**A survey of effective electron mass, minimum optical phonon frequency and maximum zone-centre phonon frequency without LO shift in crystals that contain aluminium**

The table summarizes PBE results from CP2K for the effective electron mass, minimum optical phonon frequency and maximum zone-centre phonon frequency without LO shift of 16 crystals that contain aluminium.

| crystal | structure | electron mass (mₑ) | min. optical phonon at Γ (cm⁻¹) | max. phonon at Γ, no LO shift (cm⁻¹) |
|---|---|---|---|---|
| GaAlN2 | P-6m2 | 0.20 | -317 | 673.01 |
| La2ScAl3O9 | Cmmm | 0.82 | -227 | 791.77 |
| Al2Ga2Sb3P | P-4m2 | 0.17 | -159 | 340.22 |
| AlGa2As2P | I-4m2 | 0.07 | -108 | 378.04 |
| La2Al3BiO9 | Cmmm | 0.66 | -95 | 715.46 |
| AlGaCu2O4 | P-3m1 | 0.52 | 42 | 751.27 |
| AlIn2AsP2 | P3m1 | 0.05 | 46 | 366.01 |
| AlInCu2O4 | P-3m1 | 0.52 | 52 | 718.16 |
| AlGaIn2O6 | P-6m2 | 0.21 | 86 | 701.18 |
| AlIn2N3 | I-4m2 | 0.07 | 102 | 627.81 |
| AlGaIn2O6 | R3 | 0.20 | 132 | 627.36 |
| YAl2InN4 | P-42m | 0.22 | 134 | 652.69 |
| AlInO3 | R3c | 0.27 | 141 | 656.06 |
| ScAl2GaO6 | R3 | 0.43 | 182 | 669.23 |
| Al2O3 | R3m | 0.36 | 224 | 817.77 |
| AlBN2 | R3m | 0.43 | 306 | 1005.63 |

Looking down the table, the crystals with a higher maximum zone-centre phonon frequency without LO shift mostly show a larger effective electron mass as well. Not every crystal follows this pattern. Compare Al2O3 and La2Al3BiO9, whose maximum zone-centre phonon frequency without LO shift values are 817.77 cm⁻¹ and 715.46 cm⁻¹, respectively. Although the maximum zone-centre phonon frequency without LO shift of Al2O3 is higher, its effective electron mass (0.36 mₑ) is smaller than that of La2Al3BiO9 (0.66 mₑ). The tendency fails for GaAlN2 and YAl2InN4 too. Here GaAlN2 is the one with the higher maximum zone-centre phonon frequency without LO shift, 673.01 cm⁻¹ as opposed to 652.69 cm⁻¹, while its effective electron mass is smaller than that of YAl2InN4 (0.20 mₑ and 0.22 mₑ). Splitting the table helps here: the 3 crystals that contain phosphorus average 0.10 mₑ in effective electron mass, the remaining ones 0.38 mₑ. The effective electron mass spans from 0.05 mₑ for AlIn2AsP2 up to 0.82 mₑ for La2ScAl3O9. The phonon frequencies below follow the usual convention, with imaginary frequencies written as negative numbers. A structure with such a value is not stable in the form shown.